# Computed shear modulus and minimum optical phonon frequency for crystals that contain nitrogen

Calculated values of shear modulus and minimum optical phonon frequency are given below for 19 crystals that contain nitrogen. All calculations were performed with PBE in Quantum ESPRESSO 7.5.

\begin{tabular}{lrr}
\hline
crystal & shear modulus (GPa) & min. optical phonon at Γ (cm⁻¹) \\
\hline
VN (WC type) & 261.97 & 545.65 \\
NbN (WC type) & 214.00 & 504.90 \\
Ti3CN2 (P-3m1) & 190.66 & 168.15 \\
B2PN (P3m1) & 185.00 & 275.32 \\
TiNbN2 (P-6m2) & 178.89 & 210.50 \\
AlBN2 (P-4m2) & 176.67 & 424.95 \\
MoN (WC type) & 172.42 & 479.56 \\
Sc5AlN6 (C2/m) & 151.85 & 161.46 \\
ScGaN2 (P4/mmm) & 128.69 & 72.55 \\
InBN2 (P-4m2) & 109.56 & 241.65 \\
Y2ScAlN4 (R3m) & 101.76 & 111.40 \\
Si2N2O (Cmc2\_1) & 93.68 & 176.71 \\
Ti2N2O (Cc) & 92.61 & 171.63 \\
LaSc2AlN4 (P2/m) & 88.31 & -164.49 \\
GaInN2 (P-4m2) & 71.91 & 144.04 \\
ScV2BrN2 (P-6m2) & 66.40 & 59.88 \\
ScInN2 (P-4m2) & 44.88 & 159.94 \\
Mg4N (Pm-3m) & 38.52 & 200.32 \\
Li7Au2N3 (R-3m) & 37.76 & -168.01 \\
\hline
\end{tabular}

The highest minimum optical phonon frequency in the table is found for VN (545.65 cm⁻¹), the lowest for Li7Au2N3 (-168.01 cm⁻¹). Crystals with a higher minimum optical phonon frequency mostly have a higher shear modulus as well. One exception is given by Mg4N and ScGaN2, with values of minimum optical phonon frequency of 200.32 cm⁻¹ and 72.55 cm⁻¹ and values of shear modulus of 38.52 GPa and 128.69 GPa. Here the crystal with the higher minimum optical phonon frequency, Mg4N, has the lower shear modulus. A second departure is seen between InBN2 and Ti3CN2. The minimum optical phonon frequency is higher for InBN2 (241.65 cm⁻¹) than for Ti3CN2 (168.15 cm⁻¹), whereas the shear modulus is lower for InBN2 (109.56 GPa) than for Ti3CN2 (190.66 GPa). Averaged over the 6 crystals that contain scandium, the minimum optical phonon frequency is 66.79 cm⁻¹. The remaining crystals average 259.64 cm⁻¹.

Imaginary phonon frequencies are listed as negative values in the table. Where such values occur, the structure is not stable in the given form.